Each of the 10 crystals of two elements below is given with its maximum atomic spin moment, density of states near the Fermi level, volume per atom and degree of spin polarisation near the Fermi level. These were calculated with PBE in VASP 6.6.1.

\begin{tabular}{lrrrrr}
\hline
crystal & structure & max. spin moment of an atom (μB) & DOS within 0.2 eV of the Fermi level (states/eV per atom) & volume per atom (Å³) & degree of spin polarisation (\%) \\
\hline
Ni7Pd & Fm-3m & 0.7 & 1.7 & 11.53 & 80.48 \\
HfV & CsCl type & 1.7 & 1.4 & 18.32 & 28.54 \\
TiMo & P4/mmm & 0.2 & 1.3 & 16.32 & 5.50 \\
Mn7Co & Pmmm & 2.0 & 1.2 & 11.30 & 7.96 \\
Co5Ru3 & P-6m2 & 1.7 & 1.1 & 12.23 & 45.32 \\
Fe5Ni2 & C2/m & 2.7 & 1.0 & 11.53 & 48.56 \\
V2Te3 & R-3 & 2.0 & 1.0 & 24.99 & 89.35 \\
CoCu & Cmmm & 1.6 & 1.0 & 11.56 & 67.12 \\
VAu4 & I4/m & 1.9 & 0.9 & 17.17 & 65.78 \\
FeAg3 & Fm-3m & 3.0 & 0.8 & 16.68 & 63.23 \\
\hline
\end{tabular}

Crystals with a higher density of states near the Fermi level mostly have a smaller maximum atomic spin moment. Not every pair fits. For Mn7Co the density of states near the Fermi level is 1.2 states/eV per atom, for CoCu it is 1.0 states/eV per atom, so Mn7Co has the higher density of states near the Fermi level. Its maximum atomic spin moment, 2.0 μB, is still larger than that of CoCu, 1.6 μB. Of these crystals, FeAg3 has the largest maximum atomic spin moment, at 3.0 μB. TiMo has the smallest maximum atomic spin moment, at 0.2 μB.